**Point defects in crystals that contain oxygen, calculated distance to the site's neighbours, change in volume per atom and gap between filled and empty levels**

The table lists distance to the site's neighbours, change in volume per atom and gap between filled and empty levels for 13 point defects in crystals that contain oxygen, calculated with r2SCAN+rVV10 in the unnamed code.

| crystal | crystal structure | defect | mean distance to neighbours (Å) | change in volume (%) | gap between filled and empty levels (eV) |
|---|---|---|---|---|---|
| HfO2 | P4_2/nmc | 25% Fe | 1.80 | -1.020 | 0.67 |
| BaBiO3 | R-3 | Pb-doped, cell of 30 atoms | 2.18 | -0.756 | 0.00 |
| ZnO | wurtzite | 12.5% Al | 1.80 | -0.124 | 0.00 |
| Ta2O5 | Pmmn | 25% Cr | 1.92 | -3.763 | 0.98 |
| PbO2 | Pa-3 | Bi-doped, cell of 48 atoms | 2.14 | 0.417 | 0.00 |
| LuScAl2O6 | P-3m1 | F-doped, cell of 30 atoms | 1.88 | 1.092 | 0.00 |
| MoO3 | Pnma | 25% Li | 1.99 | 2.936 | 1.32 |
| Ta2VO6 | P4_2/mnm | Nb-doped, cell of 36 atoms | 2.11 | 0.986 | 0.00 |
| GeO2 | P3_121 | Ni-doped, cell of 27 atoms | 1.79 | 0.006 | 0.53 |
| MgBi2O6 | P4_2/mnm | P-doped, cell of 36 atoms | 1.49 | 10.922 | 0.00 |
| ZnGa2O4 | spinel | Ge-doped, cell of 28 atoms | 2.09 | 2.992 | 0.97 |
| Mg3Zn2CdO6 | P31m | Ga-doped, cell of 36 atoms | 1.86 | 0.515 | 0.00 |
| GaInO3 | P6_3/mmc | 16.7% Pb | 2.33 | 2.061 | 0.00 |

Distance to the site's neighbours ranges from 1.49 Å for P-doped MgBi2O6 to 2.33 Å for GaInO3 with 16.7% Pb. Distance to the site's neighbours and gap between filled and empty levels are not clearly related in these data. Nb-doped Ta2VO6 and Ge-doped ZnGa2O4 have nearly the same distance to the site's neighbours (2.11 Å and 2.09 Å) but clearly different gaps between filled and empty levels (0.00 eV and 0.97 eV).